In this example, FLEUR and LDA were used to calculate the maximum atomic spin moments for 13 crystals that contain molybdenum, and the results are collected in the table below. One detail to keep in mind is that the crystal structures were relaxed with PBE before these calculations were made. Strictly speaking, the mean atomic mass is not a result of these calculations but a value that follows from the formula.

```
crystal    structure  max. spin moment of an atom (μB)  mean atomic mass (u)
Ta4Co2WMo     P4/nmm                               0.8                140.18
Ta2CoMo      Heusler                               0.8                129.20
Ru3Mo          Fm-3m                               0.0                 99.79
RuMo       CsCl type                               0.0                 98.51
HfV2MoSe8       Cmmm                               0.4                 84.01
Fe3Mo3Ge2       Pmmm                               2.2                 75.08
CoNiMo          I4mm                               0.6                 71.19
Ba2NiMoO6      Fm-3m                               1.6                 52.53
MoSnO4          Cmmm                               0.9                 46.44
TaV2MoO8        Cmmm                               1.3                 42.23
MoGeO4          Cmmm                               0.4                 38.76
NbV2MoO8        Cmmm                               1.1                 34.89
MoSiO4          Cmmm                               0.3                 31.34
```

A clear trend appears in MoSiO4 0.3 μB, MoGeO4 0.4 μB, MoSnO4 0.9 μB. Going down the group for the one element that changes, the maximum atomic spin moment goes up at every step. Comparing maximum atomic spin moment and mean atomic mass in this table, no clear relation between the two appears.